Data for chlorine-doped crystals that contain selenium: change in volume per atom and substitution energy

In the table below, 6 chlorine-doped crystals that contain selenium are listed together with their change in volume per atom and substitution energy, which were calculated with rev-vdW-DF2 using Quantum ESPRESSO.

```
crystal    crystal structure                      defect  change in volume (%)  substitution energy (eV)
TaWTe2Se2               P3m1  Cl-doped, cell of 24 atoms                 −1.91                       0.4
WMoTe2SeS               P3m1  Cl-doped, cell of 24 atoms                 −1.22                       0.7
WMoTe3Se               P-3m1  Cl-doped, cell of 36 atoms                 −1.14                       0.1
Mo4Se7S                   Pm  Cl-doped, cell of 24 atoms                 −0.89                       0.6
ZrSe2              CdI2 type  Cl-doped, cell of 27 atoms                 −0.50                      −0.8
SnBiSbSe4                R3m  Cl-doped, cell of 28 atoms                  0.52                      −0.2
```

Of the crystals listed, Cl-doped SnBiSbSe4 has the largest change in volume per atom, at 0.52 %, and Cl-doped TaWTe2Se2 the smallest, at −1.91 %. For most entries, a larger change in volume per atom is accompanied by a lower substitution energy. This does not hold for Cl-doped WMoTe2SeS and Cl-doped TaWTe2Se2. The change in volume per atom of Cl-doped WMoTe2SeS is larger (−1.22 % against −1.91 %), but its substitution energy is higher (0.7 eV against 0.4 eV). A mean change in volume per atom of −1.42 % is found for the 3 crystals that contain tellurium, compared with −0.29 % for the rest. For the defect energies, neutral defects were assumed, and atoms were taken as exchanged with the pure elements.